The minimum direct gaps of 7 crystals that contain nitrogen are given below. These values come from calculations with G0W0@r2SCAN in VASP. The crystal structures were relaxed beforehand with HSE06+D3. The mean atomic mass is not a calculated result. It follows directly from the chemical formula.

| crystal | mean atomic mass (u) | minimum direct gap (eV) |
|---|---|---|
| AuCN (R3m) | 74.3 | 5.68 |
| AgCN (R3m) | 44.6 | 6.21 |
| CuCN (R3m) | 29.9 | 4.60 |
| GaBN2 (P-6m2) | 27.1 | 3.40 |
| H2SeC4N (P2_1/c) | 17.9 | 4.87 |
| H2C4SN (P2_1/c) | 12.0 | 5.09 |
| H2C4NO (P2_1/c) | 10.0 | 5.73 |

The minimum direct gap ranges from 3.40 eV for GaBN2 to 6.21 eV for AgCN. So AgCN has the largest value, and GaBN2 has the smallest. Does the minimum direct gap follow the mean atomic mass? For these crystals, no clear pattern emerges.

The calculations describe the crystals, but not whether they can be made. Some of these crystals have never existed outside of calculations.